Calculated transverse speed of sound and maximum zone-centre phonon frequency without LO shift of crystals that contain sulfur

Calculations with PET-OMAD-S in UPET 0.3.1 gave the transverse speed of sound and maximum zone-centre phonon frequency without LO shift of 9 crystals that contain sulfur. These values are collected in the table.

\begin{tabular}{lrrr}
\hline
crystal & structure & transverse speed of sound (km/s) & max. phonon at Γ, no LO shift (cm⁻¹) \\
\hline
CsKS & P4/nmm & 1.5 & 182.83 \\
CdS & zinc blende & 1.8 & 231.95 \\
AuSbS2 & R-3m & 1.1 & 253.95 \\
ZnSn2S3 & P-3m1 & 2.1 & 257.49 \\
Cd6Te3Se2S & Pm & 1.6 & 257.95 \\
Mg4TeSe2S & Amm2 & 1.9 & 309.81 \\
La2SO2 & P-3m1 & 2.7 & 327.67 \\
Mg4CdS5 & I-4m2 & 2.5 & 398.09 \\
ZnBeS2 & R3m & 3.6 & 577.52 \\
\hline
\end{tabular}

ZnBeS2 has the highest maximum zone-centre phonon frequency without LO shift in the table, at 577.52 cm⁻¹. CsKS has the lowest, at 182.83 cm⁻¹. Where the transverse speed of sound is higher, the maximum zone-centre phonon frequency without LO shift is mostly higher too. CsKS and AuSbS2 break the tendency. With 1.5 km/s, the transverse speed of sound of CsKS is higher than the 1.1 km/s of AuSbS2. Its maximum zone-centre phonon frequency without LO shift, 182.83 cm⁻¹, is lower than the 253.95 cm⁻¹ of AuSbS2.